Lattice parameter a and density of crystals of space group I-42m that contain tellurium

The lattice parameter a and density of 15 crystals of space group I-42m that contain tellurium follow. They were calculated with UPET 0.3.1, using PET-MAD-S 1.6. Mean atomic mass comes from the chemical formula alone, not from the calculations.

```
crystal     a (Å)  mean atomic mass (u)  density (g/cm³)
TiTl2CdTe4  8.690                   135              6.8
Tl2CdSnTe4  8.606                   144              7.0
AlGaIn2Te4  8.589                   105              5.6
Tl2CdGeTe4  8.549                   138              7.0
GaIn3Te4    8.514                   116              6.0
Ga3InTe4    8.299                   104              5.8
CdAu2GeTe4  6.364                   136              7.2
CdAu2SiTe4  6.327                   131              7.0
Ag2HgSiTe4  6.305                   119              6.3
MgZn3Te4    6.201                    91              5.1
CdCu2SiTe4  6.164                    97              5.8
TiCdCu2Te4  6.138                   100              5.7
Hg4TeS3     6.098                   128              7.5
Mg4TeSe2S   6.018                    52              3.2
ZnCu2SiTe4  5.970                    91              5.7
```

TiTl2CdTe4 has the largest lattice parameter a in the table, 8.690 Å. ZnCu2SiTe4 has the smallest lattice parameter a, 5.970 Å. In most cases a higher mean atomic mass goes with a larger lattice parameter a. This is a tendency, not a law. Not every pair fits. For CdAu2GeTe4 the mean atomic mass is 136 u and the lattice parameter a is 6.364 Å. For AlGaIn2Te4 they are 105 u and 8.589 Å. The lattice parameter a of CdAu2GeTe4 is smaller, although its mean atomic mass is higher. Tl2CdGeTe4 and CdAu2GeTe4 have nearly the same mean atomic mass: 138 u and 136 u. Their lattice parameter a differs clearly: 8.549 Å and 6.364 Å. Of the crystals listed, 3 contain thallium. Mean lattice parameter a: 8.615 Å. Mean for the remainder: 6.749 Å.